The following table holds Poisson's ratio and bulk modulus of 10 crystals that contain oxygen, as computed with SevenNet-l3i5 in SevenNet.

\begin{tabular}{lrrr}
\hline
crystal & structure & Poisson's ratio & bulk modulus (GPa) \\
\hline
Li8GeO6 & R-3 & 0.2488 & 95 \\
Ca3ZnO4 & P4/mmm & 0.2431 & 109 \\
Mg4ZnCdO6 & Cm & 0.3408 & 111 \\
ZnCdW2O8 & P2 & 0.3638 & 114 \\
BaHf2SnO6 & Pmm2 & 0.3561 & 137 \\
ScInSiGeO7 & P1 & 0.3282 & 139 \\
Ba2TiRuO6 & P4/mmm & 0.2761 & 156 \\
Y3Al4GaO12 & R3 & 0.2709 & 161 \\
SrCaNb2O6 & Imm2 & 0.3552 & 164 \\
Ga3WMo2O12 & C2/m & 0.3139 & 179 \\
\hline
\end{tabular}

For the bulk modulus, Ga3WMo2O12 leads the table with 179 GPa, and Li8GeO6 comes last with 95 GPa. Comparing the bulk modulus with the Poisson's ratio across the table reveals no clear pattern. A close match in bulk modulus (161 GPa for Y3Al4GaO12, 164 GPa for SrCaNb2O6) goes with a clear difference in Poisson's ratio (0.2709 against 0.3552).

Whether each of these crystals can actually be made does not follow from the calculations, and some are known only on paper.